# Films that contain gallium: band gap and ionisation energy

This log entry collects the band gap and ionisation energy of 6 films that contain gallium, calculated at the RPBE level in GPAW. Before these calculations, all crystal structures had been relaxed with LDA.

| crystal | crystal structure | film | band gap (eV) | ionisation energy (eV) |
|---|---|---|---|---|
| Ga2O3(100) | – | 12 Å, Ga at the surface | 2.46 | 6.95 |
| AlGa3O6(100) | – | 12 Å, Al at the surface | 2.81 | 6.65 |
| Ga3InO6(100) | – | 12 Å, In at the surface | 2.37 | 6.59 |
| ScAl2GaN4(110) | – | 8 Å, Ga at the surface | 1.37 | 4.72 |
| Ga2Te3(010) | Cc | 14.2 Å | 0.50 | 4.54 |
| GaInAsN(11-20) | R3m | 7.1 Å | 0.22 | 4.40 |

On the whole, ionisation energy and band gap rise together. Where the ionisation energy is higher, the band gap is mostly larger too. An exception is Ga2O3(100) against AlGa3O6(100). Its ionisation energy is higher (6.95 eV against 6.65 eV), yet its band gap is smaller (2.46 eV against 2.81 eV). AlGa3O6(100) has the largest band gap of the set, 2.81 eV, while the smallest band gap is that of GaInAsN(11-20), 0.22 eV. Among the 3 crystals that contain oxygen, the mean band gap comes to 2.55 eV, while the others have a mean of 0.70 eV.